### Distance to the site's neighbours and change in volume per atom, computed for point defects in crystals that contain arsenic

This table contains 16 point defects in crystals that contain arsenic with their distance to the site's neighbours and change in volume per atom, calculated with PBEsol in the unnamed code.

\begin{tabular}{lrrrr}
\hline
crystal & crystal structure & defect & mean distance to neighbours (Å) & change in volume (\%) \\
\hline
CdSnAs2 & I-42d & Zn-doped, cell of 32 atoms & 2.4981 & -1.3 \\
Ga2CuAsSe2 & I-4m2 & Bi-doped, cell of 30 atoms & 2.6436 & 2.1 \\
Sr2As & I4/mmm & Bi-doped, cell of 30 atoms & 3.4489 & 1.9 \\
Ga5InAs6 & Pm & 16.7\% Sn & 2.6848 & 3.6 \\
Nb4As3P & Cm & C-doped, cell of 48 atoms & 2.3893 & -1.0 \\
Al4GaInAs2P4 & C2 & S-doped, cell of 36 atoms & 2.4847 & -0.7 \\
Ga4InAs5 & R3m & Mg-doped, cell of 40 atoms & 2.5434 & 0.5 \\
BaCu6As2 & P4/mmm & 12.5\% Ge & 2.4381 & 0.1 \\
In3Sb2As & Imm2 & Si-doped, +2.25\% biaxial strain in the (001) plane, cell of 30 atoms & 2.6097 & -1.3 \\
Ta2Nb2AsP3 & Cm & 12.5\% Mo & 2.5270 & -0.5 \\
Zn2AsHO5 & P-1 & Si-doped, cell of 36 atoms & 1.6420 & -1.9 \\
Ga3SbAs2 & P3m1 & 5.56\% C & 2.0567 & -2.3 \\
GaIn3AsP3 & Cm & Cd-doped, cell of 32 atoms & 2.5271 & -0.3 \\
Ga7Sb4As3 & Cm & 7.14\% Ge & 2.5740 & 1.0 \\
Al3BAs4 & P3m1 & C-doped, cell of 32 atoms & 1.9794 & -4.8 \\
La2Zn2SbAsO2 & P4mm & 6.25\% Ga & 2.8150 & 0.3 \\
\hline
\end{tabular}

The largest change in volume per atom in the table is that of Ga5InAs6 with 16.7% Sn (3.6 %), the smallest that of C-doped Al3BAs4 (-4.8 %). A larger distance to the site's neighbours mostly goes with a larger change in volume per atom. Si-doped In3Sb2As departs from the tendency relative to BaCu6As2 with 12.5% Ge: distance to the site's neighbours 2.6097 Å against 2.4381 Å, change in volume per atom -1.3 % against 0.1 %. Its change in volume per atom is thus smaller although its distance to the site's neighbours is larger. Similar distance to the site's neighbours does not imply similar change in volume per atom: Bi-doped Ga2CuAsSe2 has 2.6436 Å and 2.1 %, Si-doped In3Sb2As has 2.6097 Å and -1.3 %.